## Calculated maximum atomic spin moment and maximum gap near the Fermi level for point defects in crystals that contain oxygen

Here we compare maximum atomic spin moment and maximum gap near the Fermi level for 9 point defects in crystals that contain oxygen. The values come from calculations with PBE, run in GPAW.

| crystal | crystal structure | defect | max. spin moment of an atom (μB) | max. gap near the Fermi level (eV) |
|---|---|---|---|---|
| SrCu2O2 | I4_1/amd | 12.5% F | 0.1 | 0.9 |
| ZnCdSn2O6 | R3 | Cd vacancy, cell of 39 atoms | 0.1 | 1.2 |
| La5YO9 | P3m1 | La vacancy (site 5 of 5), cell of 44 atoms | 0.1 | 3.9 |
| MgZn2O3 | P3m1 | Zn vacancy (site 2 of 2), +0.75% biaxial strain in the (0001) plane, cell of 23 atoms | 0.3 | 1.4 |
| GeO2 | P4_2/mnm | F interstitial, cell of 25 atoms | 0.4 | 1.2 |
| LuYO3 | P3m1 | 11.1% Zr | 0.4 | 3.7 |
| TaNbAl2O8 | Cm | F-doped, cell of 36 atoms | 0.7 | 3.2 |
| NbPO5 | P4/nmm | Nb vacancy, cell of 27 atoms | 1.0 | 2.3 |
| Ti3MnO8 | P6_3mc | Ta-doped, cell of 24 atoms | 3.5 | 1.0 |

In this table, maximum gap near the Fermi level and maximum atomic spin moment show no clear relation.